Calculated values of distance to the site's neighbours and change in volume per atom are reported here for 13 point defects in crystals that contain oxygen. They were obtained with VASP at the r2SCAN level.

| crystal | crystal structure | defect | mean distance to neighbours (Å) | change in volume (%) |
|---|---|---|---|---|
| La2CuO4 | Cmce | 12.5% N | 1.867 | -1.497 |
| Ag2PdO2 | Immm | 25% N | 2.087 | -1.451 |
| MgCu2O3 | Pmmn | 16.7% C | 2.091 | -0.438 |
| BaO | rock salt | F-doped, cell of 32 atoms | 2.858 | -0.202 |
| Ba2TiSnO6 | Fm-3m | Ta-doped, cell of 40 atoms | 2.017 | -0.061 |
| ZnCdO2 | P3m1 | 4.17% N | 2.002 | 0.048 |
| TaVO5 | Pmm2 | 10% N | 1.709 | 0.464 |
| ZrHfGe2O8 | I-4 | 25% Ga | 1.859 | 0.931 |
| Ba2ZrHfO6 | P4/mmm | 16.7% F | 2.214 | 1.986 |
| Ta2O5 | Pmmn | 25% Sn | 2.053 | 2.106 |
| Ga2O3 | R-3c | 16.7% N | 2.050 | 2.172 |
| ScTaO4 | I-4m2 | 12.5% F | 2.213 | 2.247 |
| LiO | P6_3/mmc | Mg-doped, cell of 32 atoms | 2.000 | 2.732 |

No clear relation between the change in volume per atom and the distance to the site's neighbours is apparent in this table. The values of change in volume per atom span the interval between -1.497 %, for La2CuO4 with 12.5% N, and 2.732 %, for Mg-doped LiO.